# Calculated band gap, volume per atom and density of crystals that contain chlorine

For 15 crystals that contain chlorine, the band gap, volume per atom and density were calculated with r2SCAN, using VASP. The results are collected in the following table. Unlike the other columns, the mean atomic mass was not calculated but taken from the chemical formula.

```
crystal               mean atomic mass (u)  band gap (eV)  volume per atom (Å³)  density (g/cm³)
Li2BrCl (Fd-3m)                      32.31            6.1                  18.4            2.913
K3LaCl6 (Fm-3m)                      46.89            5.2                  36.9            2.107
Cs2LiScCl6 (R-3m)                    53.04            4.3                  27.7            3.177
SnPbBiSbCl2O4 (Amm2)                 79.15            2.4                  19.2            6.854
Ca6P3Br2Cl (P31m)                    44.05            2.3                  29.8            2.457
Cs2Pb2Br3Cl3 (R-3m)                 102.63            2.2                  38.7            4.399
CaMgNCl (I-4m2)                      28.46            1.9                  17.1            2.759
AgCl (P6_3/mmc)                      71.66            1.8                  25.3            4.709
BCl3 (P6_3/m)                        29.29            1.5                  24.3            2.003
RbVCl3 (P6_3/mmc)                    48.55            1.4                  26.4            3.054
RbTlCl3 (Fm-3m)                      79.24            1.1                  34.2            3.850
Rb2Au2I5Cl (Cm)                     123.48            0.7                  39.8            5.147
CsSr2AsCl2 (P-6m2)                   75.66            0.7                  34.5            3.643
MgCdAsCl (P3m1)                      61.77            0.0                  28.0            3.659
BaNa2NCl (P4/mmm)                    46.55            0.0                  24.5            3.157
```

The density ranged from 2.003 g/cm³ for BCl3 to 6.854 g/cm³ for SnPbBiSbCl2O4. As a tendency, the density increased along with the mean atomic mass across the table. This did not hold for K3LaCl6 and Li2BrCl. The mean atomic mass of K3LaCl6 was higher (46.89 u against 32.31 u), while its density was lower (2.107 g/cm³ against 2.913 g/cm³). Although the atoms of K3LaCl6 were heavier on average than those of Li2BrCl, K3LaCl6 had the lower density. This was because each atom occupied more space, 36.9 Å³ compared with 18.4 Å³, and density is mean atomic mass over volume per atom.